## Table of band gap and effective electron mass for crystals that contain sulfur

Calculated values, LDA in VASP: band gap and effective electron mass for 12 crystals that contain sulfur, one row per crystal. All geometries come from an earlier relaxation with PBEsol. I took the mean atomic mass from the formula, not from the calculations.

```
crystal    structure  band gap (eV)  mean atomic mass (u)  electron mass (mₑ)
AlGa2InS6         R3            0.9                 47.36                0.10
Cd4SnS6           Cc            1.0                 69.16                0.15
Cu4SO          P-43m            1.2                 50.37                0.18
Ga5CuS8        P-42m            0.9                 47.76                0.18
Ca6Ge2SO        C2/m            0.5                 43.38                0.21
ZrHf3S8        I-42m            0.9                 73.60                0.21
TaNbS5          P2/m            0.4                 62.02                0.40
ScAgS2           R3m            0.9                 54.24                0.64
InAuS3            Cc            1.2                 81.59                0.69
GeSO3         P2_1/m            3.1                 30.54                0.78
Rb4CrS4        P-43m            0.3                 58.01                1.27
Y4S5O       P2_12_12            2.1                 53.19                2.12
```

Sorting by the band gap does not bring the effective electron mass into any recognisable order. Of all rows, Y4S5O shows the largest effective electron mass, at 2.12 mₑ. The smallest effective electron mass belongs to AlGa2InS6, at 0.10 mₑ.